# Calculated density and volume per atom of crystals that contain tellurium

For 9 crystals that contain tellurium, the density and volume per atom come from calculations with vdW-DF-cx in SIESTA. The table collects them. The mean atomic mass is not a result of the calculations. It follows from the formula.

| crystal | mean atomic mass (u) | density (g/cm³) | volume per atom (Å³) |
|---|---|---|---|
| NiTe (NiAs type) | 93 | 8.380 | 18.46 |
| Pt3TeSe4S (Cm) | 118 | 9.264 | 21.13 |
| PtTe (NiAs type) | 161 | 12.064 | 22.21 |
| NbMoTe2Se2 (P-6m2) | 100 | 7.137 | 23.34 |
| W3MoTe8 (Pm) | 139 | 9.063 | 25.47 |
| NbTe4 (P4/mcc) | 121 | 6.890 | 29.08 |
| GeSnTe2 (Cm) | 112 | 6.203 | 29.89 |
| GeSb4Te7 (P-3m1) | 121 | 6.435 | 31.24 |
| SbTe4 (P4/mcc) | 126 | 6.625 | 31.69 |

In general, a larger volume per atom goes with a lower density. Compare PtTe with NiTe. The volume per atom is 22.21 Å³ for PtTe and 18.46 Å³ for NiTe. The density is 12.064 g/cm³ for PtTe and 8.380 g/cm³ for NiTe, so it is higher for the crystal with the larger volume per atom.

The mean atomic mass of PtTe is 161 u. For NiTe it is 93 u. This higher mass makes PtTe the denser crystal, despite its larger volume per atom. The highest density belongs to PtTe, at 12.064 g/cm³. The lowest belongs to GeSnTe2, at 6.203 g/cm³.